# Defect formation energy and maximum shift of a host atom of fluorine interstitials

The table below gives the calculated defect formation energy and maximum shift of a host atom of 15 fluorine interstitials, obtained with SevenNet-l3i5 in SevenNet 0.13.0.

| crystal | crystal structure | defect | defect formation energy (eV) | max. shift of a host atom (Å) |
|---|---|---|---|---|
| Si7Sn5 | P3m1 | F interstitial, cell of 37 atoms | -2.5 | 1.484 |
| HfTiO4 | P2_1/m | F interstitial, cell of 25 atoms | -1.6 | 0.586 |
| CeO2 | I4_1/amd | F interstitial, cell of 31 atoms | -1.0 | 0.577 |
| MgZnO2 | P4/mmm | F interstitial, cell of 33 atoms | 1.0 | 0.570 |
| Mg4TeSeS2 | P3m1 | F interstitial, cell of 33 atoms | -3.8 | 0.460 |
| C | I4/mmm | F interstitial, cell of 33 atoms | 5.0 | 0.434 |
| B3BiO6 | C2 | F interstitial, cell of 31 atoms | -1.1 | 0.431 |
| BaMg2Bi2 | P-3m1 | F interstitial, +1.5% biaxial strain in the (0001) plane, cell of 31 atoms | -4.1 | 0.334 |
| AlGaF6 | R-3 | F interstitial, cell of 33 atoms | 1.6 | 0.213 |
| ZnCd2SeS2 | P3m1 | F interstitial, cell of 25 atoms | -2.2 | 0.202 |
| AlF3 | R-3c | F interstitial, cell of 33 atoms | 6.2 | 0.150 |
| Si3GeSn2N8 | Imm2 | F interstitial, cell of 29 atoms | -1.2 | 0.137 |
| ZnIn2O4 | spinel | F interstitial, cell of 29 atoms | 0.2 | 0.128 |
| Ga3Sb2As | Imm2 | F interstitial, cell of 31 atoms | -2.2 | 0.124 |
| LiMgN | Imm2 | F interstitial, −2.4% biaxial strain in the (110) plane, cell of 25 atoms | -1.9 | 0.100 |

The maximum shift of a host atom ranges from 0.100 Å for the F interstitial in LiMgN to 1.484 Å for the F interstitial in Si7Sn5. The values give no clear sign that defect formation energy and maximum shift of a host atom are connected in this set.

The defects are neutral, and their energies are for atoms exchanged with the pure elements.